The table lists the volume per atom and bulk modulus of 17 crystals of space group R3m, calculated with MACE-MPA-0 in MACE.

```
crystal      volume per atom (Å³)  bulk modulus (GPa)
Al4GaSb5                    29.89               52.83
Ag6SbPTe6                   29.28               27.43
Zn4CdHg3Se8                 27.08               46.10
Al8Sb4AsP3                  25.11               66.48
In5AsP3N                    24.91               69.07
Al6GaAs6P                   23.02               84.32
Li2CdSi2Sn                  20.41               46.31
Ti2NiPtSn2                  18.88              130.12
Al3NiAg                     15.35               94.84
Ca2Zn3O5                    14.63               93.55
MgZn2Cd2O5                  14.10              104.15
FeNi2Pd                     12.56              184.32
TiVC                        11.99              173.27
Si6PbC7                     11.67              207.59
Fe2Co2Ni                    11.45              157.99
Ta2Nb2VC5                   10.90              332.56
HfTi6C2N5                   10.09              267.54
```

The volume per atom ranges from 10.09 Å³ for HfTi6C2N5 to 29.89 Å³ for Al4GaSb5. There is a tendency for the volume per atom to be smaller in crystals whose bulk modulus is higher. The trend is broken by Al4GaSb5 and Zn4CdHg3Se8. With 52.83 GPa, Al4GaSb5 has a higher bulk modulus than Zn4CdHg3Se8 with 46.10 GPa, but the volume per atom of Al4GaSb5 (29.89 Å³) is larger than that of Zn4CdHg3Se8 (27.08 Å³).